### Results for crystals of space group Pm-3m: shear modulus, formation energy, elastic constant C12 and longitudinal speed of sound

Here we look at 9 crystals of space group Pm-3m. For each one the table gives shear modulus, formation energy, elastic constant C12 and longitudinal speed of sound, calculated with PET-OMat-S using UPET 0.3.1.

| crystal | shear modulus (GPa) | formation energy (eV/atom) | C12 (GPa) | longitudinal speed of sound (km/s) |
|---|---|---|---|---|
| Al3RhN | 46.2 | -0.496 | 158.7 | 6.7 |
| ZnRu3N | 117.6 | 0.118 | 143.1 | 6.3 |
| TlCo3N | 75.7 | 0.141 | 129.2 | 5.0 |
| Hf3TiN4 | 144.4 | -1.791 | 125.6 | 6.2 |
| Mg3ZnSe4 | 39.0 | -1.022 | 32.3 | 4.9 |
| Zn4TeSe3 | 28.1 | -0.315 | 29.7 | 3.8 |
| Cd3PbSe4 | 26.6 | -0.467 | 29.2 | 3.6 |
| Sn3PbS4 | 25.6 | -0.452 | 17.3 | 4.0 |
| Ge4SeS3 | 33.2 | -0.192 | 10.3 | 4.7 |

For most crystals here, the elastic constant C12 and the longitudinal speed of sound change in the same direction. A higher elastic constant C12 usually comes with a higher longitudinal speed of sound. Not every pair fits. Compare Zn4TeSe3 (elastic constant C12 29.7 GPa, longitudinal speed of sound 3.8 km/s) with Ge4SeS3 (elastic constant C12 10.3 GPa, longitudinal speed of sound 4.7 km/s). The elastic constant C12 is higher for Zn4TeSe3, and yet the longitudinal speed of sound is lower. Of the crystals in the table, 4 contain nitrogen. These have a mean elastic constant C12 of 139.1 GPa. The other crystals have a mean of 23.8 GPa.